For 9 crystals that contain barium, the table gives effective electron mass, minimum direct gap and effective hole mass as calculated with r2SCAN in Quantum ESPRESSO. Relaxation of the structures was done separately, with PBEsol. The mean atomic mass needs no calculation beyond the formula.

| crystal | structure | electron mass (mₑ) | mean atomic mass (u) | minimum direct gap (eV) | hole mass (mₑ) |
|---|---|---|---|---|---|
| BaClF | P4/nmm | 0.54 | 63.9 | 5.96 | 1.600 |
| BaBrF | P4/nmm | 0.50 | 78.7 | 5.30 | 1.131 |
| BaPS3 | P2_1/c | 1.15 | 52.9 | 3.47 | 1.311 |
| BaSrTi2O6 | P4mm | 0.63 | 41.7 | 2.80 | 1.196 |
| BaO2 | I4/mmm | 0.55 | 56.4 | 2.67 | 2.805 |
| BaS | rock salt | 0.43 | 84.7 | 2.65 | 0.600 |
| Ba2RuH6 | Fm-3m | 1.11 | 42.4 | 2.43 | 4.777 |
| BaMg2P2 | P-3m1 | 0.40 | 49.6 | 2.13 | 0.374 |
| BaNaP | P-62m | 0.39 | 63.8 | 1.21 | 0.365 |

The effective hole mass mostly rises with the effective electron mass: a larger effective electron mass tends to mean a larger effective hole mass. BaPS3 and BaO2 run against this: BaPS3 has the larger effective electron mass (1.15 mₑ against 0.55 mₑ), yet its effective hole mass is smaller (1.311 mₑ against 2.805 mₑ). The tendency also fails for BaSrTi2O6 and BaClF: with 0.63 mₑ against 0.54 mₑ, BaSrTi2O6 has a larger effective electron mass, while its effective hole mass of 1.196 mₑ is smaller than BaClF's 1.600 mₑ.